# Oxygen-doped crystals that contain carbon and their calculated substitution energy, distance to the site's neighbours and change in volume per atom

Calculations with SevenNet-l3i5 in SevenNet supply the substitution energy, distance to the site's neighbours and change in volume per atom of 14 oxygen-doped crystals that contain carbon, and these values make up the table below.

| crystal | crystal structure | defect | substitution energy (eV) | mean distance to neighbours (Å) | change in volume (%) |
|---|---|---|---|---|---|
| Hf2InC | P6_3/mmc | O-doped, cell of 32 atoms | -2.052 | 2.3005 | -0.7 |
| HfNbCN | P-6m2 | O-doped, cell of 32 atoms | -3.333 | 2.3198 | -0.6 |
| TiC | rock salt | O-doped, cell of 32 atoms | -4.489 | 2.2063 | -0.5 |
| Zr4C3N | Pm-3m | O-doped, cell of 32 atoms | -3.890 | 2.4030 | -0.5 |
| Zr4HfC2N3 | Cm | O-doped, cell of 30 atoms | -3.084 | 2.3819 | -0.5 |
| Ti4C3N | Pm-3m | O-doped, cell of 32 atoms | -2.023 | 2.2126 | -0.4 |
| Hf5C2N3 | R-3m | O-doped, cell of 30 atoms | -2.729 | 2.3384 | -0.4 |
| Zr2CN | Pmmm | O-doped, +3% biaxial strain in the (100) plane, cell of 32 atoms | -1.646 | 2.4123 | -0.2 |
| Hf4CN2 | I4/mmm | O-doped, cell of 35 atoms | -0.826 | 2.3358 | -0.1 |
| Zr3CN2 | I4/mmm | O-doped, cell of 30 atoms | -1.562 | 2.3964 | -0.1 |
| C | diamond | O-doped, cell of 54 atoms | 1.345 | 1.7105 | 0.4 |
| Hf3Ta3BC5 | Cm | O-doped, cell of 36 atoms | -2.045 | 2.3703 | 0.7 |
| Al6C3N2 | R-3m | O-doped, cell of 33 atoms | -1.810 | 2.1008 | 0.9 |
| ThB2C | R-3m | O-doped, cell of 24 atoms | -0.068 | 1.4295 | 1.1 |

A general tendency may be observed here: the higher the substitution energy, the larger, as a rule, the change in volume per atom. Consider, as a counterexample, O-doped Hf2InC and O-doped TiC. The substitution energy is -2.052 eV for O-doped Hf2InC and -4.489 eV for O-doped TiC, whereas the change in volume per atom is -0.7 % and -0.5 %, so the change in volume per atom of O-doped Hf2InC is smaller despite its higher substitution energy. The substitution energy hardly distinguishes O-doped Hf2InC (-2.052 eV) from O-doped Hf3Ta3BC5 (-2.045 eV). The change in volume per atom, however, does: -0.7 % for O-doped Hf2InC, 0.7 % for O-doped Hf3Ta3BC5.